For 10 point defects in crystals that contain gallium, we calculated the density of states near the Fermi level and maximum shift of a host atom with PBEsol, using GPAW. The results are collected in the table.

| crystal | crystal structure | defect | DOS within 0.4 eV of the Fermi level (states/eV per atom) | max. shift of a host atom (Å) |
|---|---|---|---|---|
| Li2GaRh | F-43m | Rh-on-Ga antisite, cell of 32 atoms | 0.42 | 0.05 |
| LiGa2Ir | I4/mmm | Ir-on-Li antisite, +1.5% biaxial strain in the (001) plane, cell of 32 atoms | 0.32 | 0.05 |
| NaGa4 | I4/mmm | B interstitial, cell of 26 atoms | 0.28 | 0.55 |
| Ti4AlGaC2 | P-6m2 | Ti-on-Al antisite, cell of 32 atoms | 0.51 | 0.03 |
| Al2GaAs3 | C2/m | As-on-Al antisite, cell of 30 atoms | 0.42 | 0.11 |
| Al7Ga | Cmmm | Ga-on-Al antisite (next to 12 Al), cell of 32 atoms | 0.39 | 0.02 |
| GaMo2C | P6_3/mmc | Ga-on-Mo antisite, cell of 32 atoms | 0.58 | 0.10 |
| Al11Ga | Amm2 | Ga interstitial, cell of 37 atoms | 0.41 | 0.66 |
| SrGa2 | P6/mmm | Ga vacancy, cell of 23 atoms | 0.49 | 0.05 |
| CaGaGe | P6_3/mmc | Ca vacancy (next to 6 Ge), cell of 35 atoms | 0.18 | 0.09 |

The maximum shift of a host atom ranges from 0.02 Å for the Ga-on-Al antisite in Al7Ga to 0.66 Å for the Ga interstitial in Al11Ga. In this table, the maximum shift of a host atom and the density of states near the Fermi level show no clear relation.